## Results for crystals that contain sulfur: maximum instantaneous d-shell moment, Sommerfeld coefficient and quasiparticle mass enhancement

This table holds the calculated maximum instantaneous d-shell moment, Sommerfeld coefficient and quasiparticle mass enhancement of 13 crystals that contain sulfur. The calculations were done in w2dynamics at the PBEsol+DMFT level. The crystal structures had been relaxed with PBEsol before these calculations. The calculations assume a paramagnet at 600 K.

\begin{tabular}{lrrrr}
\hline
crystal & structure & max. instantaneous moment of a d shell (μB) & Sommerfeld coefficient γ (mJ/(K²·mol of atoms)) & mass enhancement \\
\hline
Zr2HfVS8 & C222 & 1.9 & 3.1 & 1.8 \\
NbS & NiAs type & 1.7 & 1.8 & 1.1 \\
Zr2HfNbS8 & C222 & 1.7 & 1.2 & 1.1 \\
Fe2Se2S & C2 & 1.7 & 1.3 & 1.4 \\
Nb2S5 & C2/m & 1.6 & 0.1 & 1.0 \\
Ti3CoS6 & R-3 & 1.5 & 2.2 & 1.7 \\
NiS & NiAs type & 1.1 & 2.0 & 1.5 \\
BaNiS3 & P6\_3/mmc & 1.0 & 0.6 & 1.1 \\
HgPdS2 & P3m1 & 1.0 & 0.9 & 1.1 \\
CuS & zinc blende & 0.6 & 1.9 & 1.0 \\
ZnCu3S4 & P-43m & 0.5 & 1.8 & 1.0 \\
ZnCuS2 & P-4m2 & 0.5 & 1.6 & 1.0 \\
Zn3CuS4 & P-43m & 0.5 & 1.0 & 1.0 \\
\hline
\end{tabular}

Splitting the table helps here: the 4 crystals that contain copper have an average maximum instantaneous d-shell moment of 0.5 μB, the other crystals one of 1.5 μB. On the whole, a larger maximum instantaneous d-shell moment tends to come with a larger quasiparticle mass enhancement. This does not hold for NbS and NiS. The maximum instantaneous d-shell moment of NbS is larger (1.7 μB against 1.1 μB), but its quasiparticle mass enhancement of 1.1 is smaller than the 1.5 of NiS.